Crystals that contain oxygen: band gaps

We calculated the band gaps of 9 crystals that contain oxygen. The method was G0W0@PBE, and the program was VASP 6.6.1. All calculations start from structures that PBE had already relaxed. The mean atomic mass is not a calculated result. It follows directly from the chemical formula.

```
crystal,structure,mean atomic mass (u),band gap (eV)
Na2SeO,P-6m2,35.2,1.46
NaAlGaAgO4,P3m1,36.4,1.60
KLiSO,P3m1,23.5,2.74
ScTaO4,P-4m2,48.3,3.81
BaSrTi2O6,Cm,41.7,3.95
CaTiO3,Amm2,27.2,4.05
ZnBeO2,P3m1,26.6,4.05
TaNbB2O8,I-4m2,35.3,4.31
Ba2LaTaO6,R-3,69.1,4.97
```

The data give no sign of a systematic connection between band gap and mean atomic mass. The band gap of Ba2LaTaO6 is the largest in this set, at 4.97 eV. At the other end, Na2SeO has a band gap of 1.46 eV.